Calculated values of the band gaps follow for 7 crystals that contain fluorine. The method is PBE, and the program is FLEUR. The structures used here are those relaxed with PBEsol. The mean atomic mass is not a calculated result. It follows from the formula.

```
crystal,structure,mean atomic mass (u),band gap (eV)
BaZnF4,R-3m,46.5,3.8
Mg2MoAs2F,P-6m2,52.2,0.0
K2HfF6,C2/c,41.2,6.7
Na2IF,R-3m,48.0,1.8
BaCaF4,R-3m,42.2,6.6
Y3SiGeF,Pmm2,64.4,0.0
SrCa2F6,P-3m1,31.3,7.2
```

A larger band gap generally goes with a lower mean atomic mass.

The band gaps obtained with PBE usually fall short of measured band gaps.